### Computed values of volume per atom and linear thermal expansion coefficient at 300 K: crystals that contain hydrogen

Values of volume per atom and linear thermal expansion coefficient at 300 K are given for 10 crystals that contain hydrogen. All were calculated with PBEsol in VASP.

```
crystal                    volume per atom (Å³)  linear thermal expansion at 300 K (×10⁻⁶/K)
TiNbH4 (P4/mmm)                             7.3                                          4.5
Cs4HF3 (Pm-3m)                             27.0                                         38.4
Ti3NbH8 (Pm-3m)                             7.2                                          4.6
Ba2SrAl3Si3H3 (R3)                         19.7                                         11.9
GaHO2 (Pmn2_1)                              7.8                                          8.3
LuTi3H8 (Pm-3m)                             7.7                                          5.4
K2HCl (P4/mmm)                             27.8                                         43.0
Ba2AlGaSi2H2 (Cm)                          20.1                                         12.0
NbH2 (fluorite)                             7.7                                          4.3
CsCaH3 (cubic perovskite)                  18.8                                         17.0
```

Where the volume per atom is larger, the linear thermal expansion coefficient at 300 K is mostly larger as well. Against the trend, NbH2, although its volume per atom (7.7 Å³) is larger than that of Ti3NbH8 (7.2 Å³), has a linear thermal expansion coefficient at 300 K of 4.3 ×10⁻⁶/K, which is smaller than the 4.6 ×10⁻⁶/K of Ti3NbH8. For the 3 entries that contain niobium, the mean volume per atom is 7.4 Å³, compared with 18.4 Å³ for all other entries.